# Table of outward shift of the neighbours and maximum shift of a host atom for oxygen vacancies in crystals that contain oxygen

This table gives outward shift of the neighbours and maximum shift of a host atom for 9 oxygen vacancies in crystals that contain oxygen. Calculations done in SevenNet 0.13.0 at the SevenNet-l3i5+D3(BJ) level.

```
crystal          crystal structure                                               defect  mean outward shift of neighbours (Å)  max. shift of a host atom (Å)
HfSnO4                        Cmmm  O vacancy (next to 2 Hf and 1 Sn), cell of 23 atoms                                 -0.11                            0.7
ZrTi3O8                         P1            O vacancy (site 8 of 8), cell of 23 atoms                                  0.09                            0.5
AlGaO3                          Cm            O vacancy (site 6 of 6), cell of 29 atoms                                 -0.06                            0.5
Ba3Sr2Ta2Nb2O15               P3m1            O vacancy (site 1 of 5), cell of 23 atoms                                  0.21                            0.3
SiGeN2O                         Cm           O vacancy (next to 2 Si), cell of 29 atoms                                 -0.26                            0.3
BaSrTi2O6                      R3m            O vacancy (5-fold site), cell of 29 atoms                                  0.19                            0.3
LaTaO4                      P2_1/c            O vacancy (site 4 of 4), cell of 23 atoms                                 -0.03                            0.2
ZnO                    zinc blende                          O vacancy, cell of 31 atoms                                 -0.22                            0.2
HfO2                        Pca2_1            O vacancy (4-fold site), cell of 23 atoms                                 -0.01                            0.1
```

Maximum shift of a host atom and outward shift of the neighbours do not follow each other here in any clear way. The O vacancy in Ba3Sr2Ta2Nb2O15 has the largest outward shift of the neighbours in the table, 0.21 Å. The O vacancy in SiGeN2O has the smallest, -0.26 Å.